Listed below are 13 films with (001) faces that contain palladium and their mean nearest-neighbour distance and surface energy, each computed in UPET 0.3.1 with PET-OMat-S.

```
crystal,crystal structure,film,mean nearest-neighbour distance (Å),surface energy (J/m²)
Au2Pd(001),Cmcm,6.2 Å,2.849,1.13
Pd2SiGe(001),P2_1,16.1 Å,2.459,0.73
PdSn(001),Pnma,12.6 Å,2.704,0.77
PdSn4(001),Ccce,9.6 Å,2.721,0.56
Pd2Pt(001),I4/mmm,17.8 Å,2.776,1.58
Ni2Pd(001),C2/c,4.2 Å,2.469,1.62
NiPdSi2(001),P2_1/m,17.8 Å,2.329,1.43
NiPd2IrGe2(001),P-4m2,19.3 Å,2.482,1.08
PdSi(001),Pnma,12.2 Å,2.448,1.36
CoPdAs(001),Pnma,10.4 Å,2.392,1.23
PdBi2(001),C2/m,11.2 Å,2.832,0.33
Pd3Ir2(001),Immm,6.8 Å,2.691,1.64
Pd(001),fcc,9.9 Å,2.775,1.48
```

When the mean nearest-neighbour distance is compared with the surface energy across the table, no systematic trend emerges. Of the crystals listed, Au2Pd(001) has the largest mean nearest-neighbour distance, 2.849 Å, and NiPdSi2(001) has the smallest mean nearest-neighbour distance, 2.329 Å.